## Values of minimum direct gap, ionisation energy and electron affinity for films that contain copper

For 9 films that contain copper, the table gives the minimum direct gap, ionisation energy and electron affinity as calculated with HSE06 in VASP. The crystal structures had been relaxed beforehand with r2SCAN.

| crystal | crystal structure | film | minimum direct gap (eV) | ionisation energy (eV) | electron affinity (eV) |
|---|---|---|---|---|---|
| Cu2O(311) | Pn-3m | 7.6 Å | 0.905 | 5.7 | 5.0 |
| CuSiAsS(11-20) | R3m | 7.5 Å | 1.543 | 5.8 | 4.5 |
| InCuSe2(110) | I-42d | 8.2 Å | 1.586 | 5.7 | 4.1 |
| SrCuSb(11-20) | P6_3/mmc | 4.5 Å | 1.732 | 4.2 | 2.5 |
| GaCuSe2(110) | I-42d | 5.9 Å | 1.903 | 6.0 | 4.5 |
| ZnCu2GeSe2S2(110) | Pmn2_1 | 10.0 Å | 2.112 | 5.6 | 3.5 |
| CuBr(110) | zinc blende | 4.0 Å | 2.982 | 5.7 | 2.7 |
| LaCuO2(11-20) | R-3m | 9.6 Å | 3.348 | 4.5 | 1.2 |
| CuSi2N3(110) | Cmc2_1 | 4.7 Å | 4.275 | 6.4 | 2.2 |

Of the crystals listed, CuSi2N3(110) has the largest minimum direct gap, at 4.275 eV, and Cu2O(311) the smallest minimum direct gap, at 0.905 eV. The minimum direct gap and the electron affinity tend to move in opposite directions across the table. An exception is ZnCu2GeSe2S2(110): its minimum direct gap is larger than that of SrCuSb(11-20) (2.112 eV against 1.732 eV), yet its electron affinity is larger (3.5 eV against 2.5 eV).